# Point defects in crystals that contain nitrogen: calculated gap between filled and empty levels and maximum atomic spin moment

The table lists the gap between filled and empty levels and maximum atomic spin moment of 11 point defects in crystals that contain nitrogen, calculated with r2SCAN+rVV10 in VASP. A prior relaxation with PBEsol provided the crystal structures for these calculations.

```json
[
  {"crystal": "Ge2SiN4", "crystal structure": "P2_1/m", "defect": "Ge vacancy (site 2 of 2), cell of 27 atoms", "gap between filled and empty levels (eV)": 0.160, "max. spin moment of an atom (μB)": 0.677},
  {"crystal": "SiGeN2O", "crystal structure": "Cm", "defect": "Ge vacancy, cell of 29 atoms", "gap between filled and empty levels (eV)": 0.767, "max. spin moment of an atom (μB)": 0.755},
  {"crystal": "AlN", "crystal structure": "wurtzite", "defect": "Ge-doped, −0.5% biaxial strain in the (0001) plane, cell of 36 atoms", "gap between filled and empty levels (eV)": 0.000, "max. spin moment of an atom (μB)": 0.194},
  {"crystal": "Si3Ge3N8", "crystal structure": "P-6", "defect": "N vacancy (next to 3 Si), cell of 27 atoms", "gap between filled and empty levels (eV)": 0.000, "max. spin moment of an atom (μB)": 0.106},
  {"crystal": "ScGaIn2N4", "crystal structure": "P3m1", "defect": "Cd-doped, cell of 32 atoms", "gap between filled and empty levels (eV)": 0.000, "max. spin moment of an atom (μB)": 0.191},
  {"crystal": "Al2B3N5", "crystal structure": "Cm", "defect": "N vacancy (site 1 of 5), cell of 29 atoms", "gap between filled and empty levels (eV)": 0.502, "max. spin moment of an atom (μB)": 0.166},
  {"crystal": "ScInN2", "crystal structure": "R-3m", "defect": "Pb-doped, −2% biaxial strain in the (0001) plane, cell of 28 atoms", "gap between filled and empty levels (eV)": 0.000, "max. spin moment of an atom (μB)": 0.199},
  {"crystal": "Ge3N4", "crystal structure": "P31c", "defect": "C-doped, cell of 28 atoms", "gap between filled and empty levels (eV)": 1.614, "max. spin moment of an atom (μB)": 0.423},
  {"crystal": "Si3N4", "crystal structure": "P31c", "defect": "Se-doped, cell of 28 atoms", "gap between filled and empty levels (eV)": 1.127, "max. spin moment of an atom (μB)": 0.189},
  {"crystal": "Si5GeN8", "crystal structure": "I-4", "defect": "N vacancy (next to 1 Ge and 2 Si), cell of 27 atoms", "gap between filled and empty levels (eV)": 0.804, "max. spin moment of an atom (μB)": 0.176},
  {"crystal": "ZrSi3Ge2N8", "crystal structure": "Pm", "defect": "N vacancy (site 8 of 8), cell of 41 atoms", "gap between filled and empty levels (eV)": 0.000, "max. spin moment of an atom (μB)": 0.211}
]
```

The data give no sign of a clear connection between gap between filled and empty levels and maximum atomic spin moment.